Mean nearest-neighbour distance and density of crystals of space group R3m

Calculated values (PBEsol, VASP) of the mean nearest-neighbour distance and density are listed for 15 crystals of space group R3m.

<table>
<tr><th>crystal</th><th>mean nearest-neighbour distance (Å)</th><th>density (g/cm³)</th></tr>
<tr><td>K2Mg3Ga3</td><td>3.065</td><td>3.3</td></tr>
<tr><td>Ge4SnTe5</td><td>2.879</td><td>6.4</td></tr>
<tr><td>In5Sb4As</td><td>2.765</td><td>5.7</td></tr>
<tr><td>In7SbAs5P</td><td>2.630</td><td>5.5</td></tr>
<tr><td>TiSn3Te4S4</td><td>2.605</td><td>5.2</td></tr>
<tr><td>Cd2Hg3Se2S3</td><td>2.572</td><td>6.7</td></tr>
<tr><td>Zn4HgTe2Se3</td><td>2.511</td><td>6.2</td></tr>
<tr><td>Al4GaSbAs4</td><td>2.474</td><td>4.1</td></tr>
<tr><td>AlIn2As2P5</td><td>2.418</td><td>4.1</td></tr>
<tr><td>AlGa3SbP5</td><td>2.381</td><td>3.9</td></tr>
<tr><td>Ta2Nb3V2C7</td><td>2.165</td><td>9.4</td></tr>
<tr><td>TaNbW2C3</td><td>2.154</td><td>13.9</td></tr>
<tr><td>Ti3VWC5</td><td>2.125</td><td>7.5</td></tr>
<tr><td>Ti2VMo2N5</td><td>2.082</td><td>7.3</td></tr>
<tr><td>HfSi3O8</td><td>1.639</td><td>2.7</td></tr>
</table>

Of all entries, K2Mg3Ga3 has the largest mean nearest-neighbour distance and HfSi3O8 the smallest: 3.065 Å and 1.639 Å. The mean nearest-neighbour distance does not follow the density in any clear way.